## Phosphorus-doped crystals: distance to the site's neighbours and change in volume per atom

The table lists the distance to the site's neighbours and change in volume per atom of 11 phosphorus-doped crystals, calculated with r2SCAN+rVV10 in the unnamed code.

| crystal | crystal structure | defect | mean distance to neighbours (Å) | change in volume (%) |
|---|---|---|---|---|
| MgBi2O6 | P4_2/mnm | P-doped, cell of 36 atoms | 1.493 | 10.922 |
| MoO3 | P2_1/m | P-doped, cell of 32 atoms | 1.624 | 7.732 |
| C | R-3m | P-doped, cell of 64 atoms | 1.714 | 4.253 |
| YCuO2 | R-3m | P-doped, cell of 52 atoms | 2.000 | 1.583 |
| PbO2 | Pa-3 | P-doped, cell of 24 atoms | 2.217 | 7.986 |
| Cu2ZnSnS4 | I-42m | P-doped, cell of 32 atoms | 2.254 | −1.820 |
| GaInTe2 | I4/mcm | P-doped, cell of 32 atoms | 2.368 | −3.282 |
| TaMoSe4 | P-6m2 | P-doped, cell of 24 atoms | 2.403 | −0.697 |
| ZrMoSe4 | P-6m2 | P-doped, cell of 24 atoms | 2.531 | −1.611 |
| Zr3TiTe7Se | P3m1 | P-doped, cell of 36 atoms | 2.539 | −1.449 |
| Ge2Sb2Te5 | P-3m1 | P-doped, cell of 36 atoms | 2.634 | −0.507 |

P-doped Ge2Sb2Te5 has the largest distance to the site's neighbours in the table (2.634 Å), and P-doped MgBi2O6 has the smallest distance to the site's neighbours (1.493 Å). The data show a general trend of distance to the site's neighbours falling with increasing change in volume per atom.

P-doped Ge2Sb2Te5 deviates from this trend: its change in volume per atom (−0.507 %) exceeds that of P-doped Cu2ZnSnS4 (−1.820 %), yet its distance to the site's neighbours (2.634 Å) is larger than that of P-doped Cu2ZnSnS4 (2.254 Å). Mean distance to the site's neighbours: 1.834 Å for the 4 crystals that contain oxygen, 2.349 Å for the rest.